Calculated band gap and electron affinity for films with (11-20) faces

We have now calculated the band gap and electron affinity for 8 films with (11-20) faces, using HSE06 in VASP, and the results are collected in the table. The crystal structures were relaxed beforehand with r2SCAN.

```
crystal             crystal structure             film  band gap (eV)  electron affinity (eV)
GaAlAs2(11-20)                    R3m            6.0 Å          0.911                    4.73
KBrO3(11-20)                      R3m            8.9 Å          5.794                    1.78
Si(11-20)                         R-3  7.0 Å, H-capped          1.918                    3.32
Al2PN(11-20)                      R3m            8.7 Å          1.521                    3.92
Al2In3As3P2(11-20)                R3m            6.2 Å          1.201                    4.48
B5SbAs4(11-20)                    R3m            3.4 Å          1.944                    3.87
LaLuO3(11-20)                    P3m1            5.6 Å          3.604                    1.32
SiSn(11-20)                  wurtzite  6.3 Å, H-capped          2.621                    2.83
```

As a rough rule here, the larger the band gap, the smaller the electron affinity. A case that breaks the pattern is KBrO3(11-20) next to LaLuO3(11-20). Its band gap is larger, 5.794 eV compared with 3.604 eV, and still its electron affinity is larger, 1.78 eV compared with 1.32 eV.